The table lists the net spin moment per atom, degree of spin polarisation near the Fermi level and volume per atom of 9 crystals of space group Amm2 that contain tungsten, calculated with PBEsol in VASP 6.6.1.

```
crystal,net moment per atom (μB),degree of spin polarisation (%),volume per atom (Å³)
TiAl3CoW,0.06,21,14.13
CrW2As2C,0.11,16,13.40
Co3Ir3W2,0.15,1,12.96
Co3Rh3W2,0.19,8,12.66
Co4Ir2WMo,0.18,8,12.35
Co5RhW2,0.19,10,11.66
CrW2CO2,0.48,23,10.14
Nb2CrWN4,0.17,52,9.91
MnWB2,0.47,10,9.30
```

On the whole, the volume per atom is smaller where the net spin moment per atom is larger. Against this tendency, Co3Rh3W2 has a larger net spin moment per atom than Nb2CrWN4 (0.19 μB against 0.17 μB) and still a larger volume per atom (12.66 Å³ against 9.91 Å³).

Averaged over the 5 crystals that contain cobalt, the volume per atom is 12.75 Å³, compared with 10.69 Å³ for the rest. TiAl3CoW has the largest volume per atom in the table, 14.13 Å³, and MnWB2 the smallest, 9.30 Å³. Calculations of this kind do not show whether all of these crystals can be made, and some of them exist only on paper.